This table collects calculated elastic constant C13 and minimum optical phonon frequency for 12 crystals of space group P3m1, obtained with PBEsol in VASP 6.6.1.

\begin{tabular}{lrr}
\hline
crystal & C13 (GPa) & min. optical phonon at Γ (cm⁻¹) \\
\hline
Hg4Te3Se & 29 & 17 \\
AlIn5As3N3 & 52 & 26 \\
AlIn2SbP2 & 35 & 35 \\
MgSiAs2 & 35 & 42 \\
Al3Ga3AsP5 & 39 & 44 \\
BaSrCdAs2 & 29 & 53 \\
Y2AlInN4 & 106 & 66 \\
ScIn2N3 & 87 & 70 \\
NbSi2C3 & 105 & 74 \\
NbVN2 & 209 & 114 \\
ZnSiCS & 59 & 119 \\
NbCrC & 136 & 218 \\
\hline
\end{tabular}

A mean elastic constant C13 of 150 GPa holds for the 3 crystals that contain niobium, and a mean of 52 GPa for all others. Most crystals with a higher elastic constant C13 also show a higher minimum optical phonon frequency, although the pattern is not strict. AlIn5As3N3 has a higher elastic constant C13 than BaSrCdAs2 (52 GPa against 29 GPa), yet its minimum optical phonon frequency is lower: 26 cm⁻¹ against 53 cm⁻¹.